Let's look at 10 crystals of space group P4/mmm. We use MACE 0.3.16 with MACE-MPA-0 to calculate their formation energy, mean nearest-neighbour distance and minimum optical phonon frequency, and the table sums them up. We don't compute the mean atomic mass. It follows directly from the chemical formula.

| crystal | formation energy (eV/atom) | mean nearest-neighbour distance (Å) | min. optical phonon at Γ (cm⁻¹) | mean atomic mass (u) |
|---|---|---|---|---|
| InAu6Sn | -0.063 | 2.996 | 28 | 177 |
| Mn2NiHg3 | 0.270 | 2.816 | 31 | 128 |
| CaCd2PbO4 | -1.402 | 2.316 | -160 | 67 |
| MnFe2Ni | 0.004 | 2.485 | 59 | 56 |
| LiZr2BiO6 | -2.522 | 2.239 | -246 | 49 |
| CaGe2PbO6 | -1.883 | 2.080 | -105 | 49 |
| Ca2NbBiO6 | -2.236 | 2.230 | -232 | 48 |
| KScNb2O6 | -2.536 | 2.161 | -273 | 37 |
| Y2TiAlO6 | -3.222 | 2.030 | -109 | 35 |
| ScBN2 | -0.001 | 2.092 | -755 | 21 |

- Mean atomic mass and minimum optical phonon frequency tend to move together here: a higher mean atomic mass usually comes with a higher minimum optical phonon frequency.
- One exception shows up with LiZr2BiO6 and Y2TiAlO6: LiZr2BiO6 has the higher mean atomic mass (49 u against 35 u), and still its minimum optical phonon frequency is lower, -246 cm⁻¹ against -109 cm⁻¹.
- Now look at InAu6Sn and MnFe2Ni, which give another exception. The mean atomic mass of InAu6Sn is higher (177 u versus 56 u), but its minimum optical phonon frequency comes out lower than that of MnFe2Ni (28 cm⁻¹ versus 59 cm⁻¹).
- Of all these crystals, ScBN2 shows the lowest minimum optical phonon frequency at -755 cm⁻¹, while MnFe2Ni reaches 59 cm⁻¹, the highest minimum optical phonon frequency here.

When a phonon frequency in the table shows up negative, read it as imaginary. An imaginary frequency means the crystal does not stay stable in this form. A calculation like this does not settle whether all these crystals can be made. Some of them exist only on paper.